## Table of lattice parameter c, volume per atom and lattice parameter b for crystals of space group Pbcn

The table below lists the lattice parameter c, volume per atom and lattice parameter b of 6 crystals of space group Pbcn, all calculated with PET-OMAD-S in UPET 0.3.1.

\begin{tabular}{lrrr}
\hline
crystal & c (Å) & volume per atom (Å³) & b (Å) \\
\hline
CaCl2 & 6.85 & 26.99 & 7.569 \\
W2C & 5.19 & 12.34 & 6.035 \\
V2C & 4.98 & 10.61 & 5.678 \\
NbO2 & 5.07 & 11.62 & 5.623 \\
In2O3 & 5.62 & 12.37 & 5.527 \\
TiO2 & 4.88 & 10.13 & 5.489 \\
\hline
\end{tabular}

The lattice parameter c ranges from 4.88 Å for TiO2 to 6.85 Å for CaCl2. The lattice parameter c and the volume per atom put the crystals in the same order without a single exception.